### Crystals of three elements compared by volume per atom, density of states near the Fermi level and formation energy

None of the values in this table are measured. The volume per atom, density of states near the Fermi level and formation energy of these 9 crystals of three elements come from LDA calculations carried out in CP2K 2026.2. Do not confuse the mean atomic mass with the calculated values. It is taken from the formula.

| crystal | volume per atom (Å³) | DOS within 0.2 eV of the Fermi level (states/eV per atom) | formation energy (eV/atom) | mean atomic mass (u) |
|---|---|---|---|---|
| B3SbN4 (Pmm2) | 12.96 | 0.204 | −0.179 | 26.28 |
| Cr2AlC (P6_3/mmc) | 10.47 | 0.758 | −0.242 | 35.75 |
| BSbN2 (R3m) | 10.54 | 0.221 | 0.121 | 40.15 |
| AlCo2Si2 (P-3m1) | 11.71 | 0.283 | −0.588 | 40.20 |
| Ni2AgSi (Heusler) | 11.89 | 0.517 | −0.116 | 63.34 |
| HgPbF6 (P4/mmm) | 19.70 | 0.116 | −1.720 | 65.22 |
| In2Ni3Cu3 (Pmm2) | 12.66 | 0.499 | −0.067 | 74.54 |
| Mg4Bi2Se (P4/mmm) | 27.71 | 0.343 | −0.251 | 84.88 |
| CdTe2C (R3m) | 23.32 | 0.445 | 0.908 | 94.91 |

In most cases, going to a crystal with a larger volume per atom also brings a higher mean atomic mass. A counterexample is B3SbN4, which has a larger volume per atom than AlCo2Si2 (12.96 Å³ against 11.71 Å³) and still a mean atomic mass that is lower (26.28 u against 40.20 u). The largest volume per atom in the table belongs to Mg4Bi2Se, at 27.71 Å³, and the smallest to Cr2AlC, at 10.47 Å³.